### Calculated defect formation energy and maximum shift of a host atom of copper vacancies

For 12 copper vacancies, the table gives the defect formation energy and maximum shift of a host atom obtained from MACE-MPA-0 calculations in MACE.

| crystal | crystal structure | defect | defect formation energy (eV) | max. shift of a host atom (Å) |
|---|---|---|---|---|
| CdCu3O4 | P3m1 | Cu vacancy (site 3 of 3), cell of 31 atoms | 1.531 | 0.72 |
| KNb2CuO6 | R32 | Cu vacancy, cell of 39 atoms | -1.195 | 0.30 |
| Ba2YCu3O7 | Pmmm | Cu vacancy (site 1 of 2), cell of 25 atoms | 1.147 | 0.26 |
| CuO | P4_2/mmc | Cu vacancy, cell of 31 atoms | -0.146 | 0.20 |
| In2CuO4 | spinel | Cu vacancy, cell of 27 atoms | 2.505 | 0.18 |
| Al2CuAg | P2/m | Cu vacancy, cell of 31 atoms | 0.607 | 0.11 |
| GaCuSe2 | I-42d | Cu vacancy, cell of 31 atoms | 0.204 | 0.10 |
| Cu2ZnSnS4 | I-4 | Cu vacancy (site 2 of 2), cell of 31 atoms | 0.650 | 0.08 |
| Cu4SbAs | P4mm | Cu vacancy (next to 1 As, 4 Cu and 4 Sb), cell of 23 atoms | 0.048 | 0.07 |
| Al2CuIr | Cmme | Cu vacancy, cell of 31 atoms | 0.910 | 0.07 |
| CuAg2Mo2 | I4mm | Cu vacancy, cell of 24 atoms | 1.267 | 0.06 |
| NiCu7 | Fm-3m | Cu vacancy (next to 12 Cu), cell of 31 atoms | 1.020 | 0.03 |

For these crystals, knowing the maximum shift of a host atom says little about the defect formation energy.